Entries: 8 crystals of space group R3m. For each, effective hole mass and band gap as calculated with TPSS (VASP 6.6.1). Structures relaxed beforehand with PBEsol.

```
crystal   hole mass (mₑ)  band gap (eV)
Cd5Te4Se            0.19           0.64
Cd5Te4S             0.19           0.56
Si3Sn2C5            0.51           0.62
InBSbP              0.16           0.46
Si6Ge               0.22           0.55
Al2SbAs             0.25           0.85
VTl3SeS3            0.82           1.57
Cd4Te3Se            0.18           0.60
```

- Range of band gap: from 0.46 eV for InBSbP to 1.57 eV for VTl3SeS3.
- Where the band gap is larger, the effective hole mass is mostly larger too.
- Counterexample: band gap of Cd4Te3Se is larger than that of Si6Ge (0.60 eV, 0.55 eV), yet the effective hole mass of Cd4Te3Se is smaller (0.18 mₑ, 0.22 mₑ).
- Mean band gap: 0.94 eV for the 3 crystals that contain selenium, 0.61 eV for the others.